Densities of states near the Fermi level of crystals that contain magnesium

For 11 crystals that contain magnesium, the table gives the densities of states near the Fermi level. These values come from calculations with LDA, carried out in GPAW. The structures used here were not relaxed with the same method. They had been relaxed earlier with PBE. The mean atomic mass comes straight from the formula and is not an outcome of the calculations.

| crystal | DOS within 0.2 eV of the Fermi level (states/eV per atom) | mean atomic mass (u) |
|---|---|---|
| Y4MgScRu2 (R-3m) | 1.1 | 78 |
| Li2MgGe2Pb (R3m) | 0.2 | 65 |
| MgNiPCl (I-4m2) | 0.7 | 37 |
| MgCo4Ge (P-6m2) | 1.7 | 55 |
| Mg2Ni3P (R-3m) | 0.5 | 43 |
| Mg2ZnCu3 (R-3m) | 0.4 | 51 |
| Mg2ZnAg3 (R-3m) | 0.4 | 73 |
| MgCu3S4 (P4mm) | 0.3 | 43 |
| Mg2Cu3Au (R-3m) | 0.4 | 73 |
| MgCuPCl (I-4m2) | 0.5 | 39 |
| MgZn2 (C2/c) | 0.3 | 52 |

The highest density of states near the Fermi level in the table belongs to MgCo4Ge, at 1.7 states/eV per atom, and the lowest to Li2MgGe2Pb, at 0.2 states/eV per atom. The mean atomic mass and the density of states near the Fermi level do not appear to be connected in any evident way here.

It should be said that such calculations cannot tell us whether each of these crystals can actually be made. Some are known only on paper.